## Table of elastic constant C13 and longitudinal speed of sound for crystals of four elements

Listed below are 9 crystals of four elements with their elastic constant C13 and longitudinal speed of sound, as obtained from SevenNet-0 calculations in SevenNet.

```
crystal             C13 (GPa)  longitudinal speed of sound (km/s)
Zn3AlGaO6 (R3m)        102.64                                 6.4
Al3InC2O2 (P3m1)        86.02                                 7.0
ZrTiNbO6 (P3m1)        171.20                                 7.5
TaCo3Ru3Mo (P-4m2)     193.02                                 4.7
PrYO2F2 (R3m)           80.12                                 5.8
MgCdNF (P3m1)           44.21                                 4.6
Ag2HgGeSe4 (I-42m)      40.80                                 3.1
Ca2WTeO8 (I-4)          39.47                                 4.3
MgZnCd2S4 (R3m)         37.75                                 4.6
```

A tendency is seen for the longitudinal speed of sound to be higher where the elastic constant C13 is higher. An exception to this tendency is TaCo3Ru3Mo: its elastic constant C13 is higher than that of Al3InC2O2 (193.02 GPa against 86.02 GPa), yet its longitudinal speed of sound is lower (4.7 km/s against 7.0 km/s). The average longitudinal speed of sound differs between the 5 crystals that contain oxygen (6.2 km/s) and the rest of the table (4.2 km/s).